**Fermi velocities of crystals of space group R-3m**

Quantum ESPRESSO 7.5 calculations with PBE gave the Fermi velocities of the 8 crystals of space group R-3m in the table. Before the property calculations, each structure was relaxed with PBEsol. The mean atomic mass is given by the formula rather than calculated.

| crystal | mean Fermi velocity (×10⁵ m/s) | mean atomic mass (u) |
|---|---|---|
| InAu | 13.0 | 155.89 |
| WMo | 6.8 | 139.90 |
| TaMo | 5.8 | 138.45 |
| NiPt | 3.4 | 126.89 |
| CoIr | 4.1 | 125.58 |
| NiAg | 3.1 | 83.28 |
| NiCu | 3.6 | 61.12 |
| MnCo | 3.2 | 56.94 |

A higher mean atomic mass generally goes with a higher Fermi velocity here, though not in every case. Not every pair fits. Although the mean atomic mass of NiPt is higher than that of CoIr (126.89 u, 125.58 u), its Fermi velocity, 3.4 ×10⁵ m/s, is lower than the 4.1 ×10⁵ m/s of CoIr. If the table is split, the 3 crystals that contain nickel come to a mean Fermi velocity of 3.4 ×10⁵ m/s, the rest to 6.6 ×10⁵ m/s.